## Calculated values of formation energy and minimum direct gap for crystals of three elements

Using VASP, we computed the formation energy and minimum direct gap of 14 crystals of three elements at the LDA level. The results are listed in the table. The column for the mean atomic mass contains values derived from the chemical formulae, not from the calculations.

| crystal | structure | formation energy (eV/atom) | mean atomic mass (u) | minimum direct gap (eV) |
|---|---|---|---|---|
| NaTlF4 | R-3m | -2.370 | 50.56 | 3.1 |
| Zr5SiN8 | I-4 | -1.613 | 42.59 | 1.6 |
| TiWO5 | Pmn2_1 | -2.799 | 44.53 | 0.9 |
| Cu2GeS3 | Cc | -0.447 | 49.32 | 0.2 |
| Li3ClO | Pm-3m | -2.068 | 14.45 | 4.7 |
| Ga5AsP4 | R3m | -0.391 | 54.74 | 1.3 |
| Na3ICl2 | P-6m2 | -1.746 | 44.46 | 2.3 |
| GaAl3As4 | Cm | -0.421 | 56.29 | 1.0 |
| LaAlO3 | P3m1 | -3.150 | 42.78 | 2.8 |
| In2TeO | Ama2 | -0.605 | 93.31 | 0.3 |
| Mg5CdO6 | Cm | -2.651 | 27.49 | 2.0 |
| MgCd2Se3 | Cc | -0.770 | 81.01 | 1.1 |
| YInF6 | P4/mmm | -3.474 | 39.71 | 5.1 |
| CsPbBr3 | Amm2 | -1.534 | 115.96 | 1.4 |

For the majority of entries, a crystal whose formation energy is higher than that of another has a smaller minimum direct gap. Comparing Zr5SiN8 and TiWO5 shows a deviation from this behaviour, since Zr5SiN8 combines a higher formation energy (-1.613 eV/atom against -2.799 eV/atom) with a minimum direct gap that is larger (1.6 eV against 0.9 eV). Values of the formation energy span the interval between -3.474 eV/atom, found for YInF6, and -0.391 eV/atom, found for Ga5AsP4.